This table collects width of the top valence band and volume per atom for 8 crystals of three elements, each calculated with LDA in the unnamed plane-wave code.

```
crystal         structure  top valence band width (eV)  volume per atom (Å³)
SrTiO3   cubic perovskite                          1.1                  11.4
BaTiO3   cubic perovskite                          1.0                  12.2
KTaO3    cubic perovskite                          1.1                  12.3
ZnSiP2       chalcopyrite                          1.4                  18.3
ZnGeP2       chalcopyrite                          1.6                  19.2
GaCuSe2      chalcopyrite                          1.1                  20.8
CsPbCl3  cubic perovskite                          2.8                  33.6
CsPbBr3  cubic perovskite                          2.4                  38.4
```

The volume per atom is largest for CsPbBr3 and smallest for SrTiO3, at 38.4 Å³ and 11.4 Å³ respectively. As a rule, the entries with a larger width of the top valence band are also those with a larger volume per atom. The trend does not hold for ZnSiP2 and GaCuSe2. Although the width of the top valence band of ZnSiP2 is larger (1.4 eV versus 1.1 eV), its volume per atom is smaller (18.3 Å³ versus 20.8 Å³). A mean volume per atom of 12.0 Å³ holds for the 3 crystals that contain oxygen, against 26.1 Å³ for the rest.

Volumes from LDA tend to be slightly smaller than measured ones, which makes the densities slightly too high.